**Calculated band gaps: crystals of space group Imm2**

In VASP, we ran SCAN calculations on 15 crystals of space group Imm2. The table holds the resulting band gaps. The structures used here come from an earlier relaxation with PBEsol, not with the method of the present calculations. Keep in mind that the mean atomic mass is given by the formula. It is not an output of the calculations.

```
crystal       band gap (eV)  mean atomic mass (u)
AlGaInAs3             0.795                  72.7
GaIn2As2N             0.000                  77.2
Zr2HfNb2C2N3          0.000                  61.3
SiGeSn2Te8            0.000                 113.2
TaNbCr2O8             1.750                  42.2
GaIn2Sb3              0.000                 110.8
TaNbFe2O8             1.280                  42.8
HfTa3WC5              0.000                  96.5
GaIn4Sb3As2           0.000                 104.4
Si4GeSn               0.506                  50.6
InAgBi                0.000                 143.9
Ge3Sn3N8              0.790                  49.0
Y2Sc2AlPN4            0.299                  38.2
Al2GaSb3              1.079                  81.5
CrW2MoO12             0.343                  44.2
```

As a tendency, a crystal with a larger band gap has a lower mean atomic mass. One exception is Al2GaSb3, whose band gap of 1.079 eV is larger than the 0.299 eV of Y2Sc2AlPN4, whilst its mean atomic mass, 81.5 u, is higher than 38.2 u. The 3 crystals that contain oxygen have a mean band gap of 1.124 eV, the others one of 0.289 eV.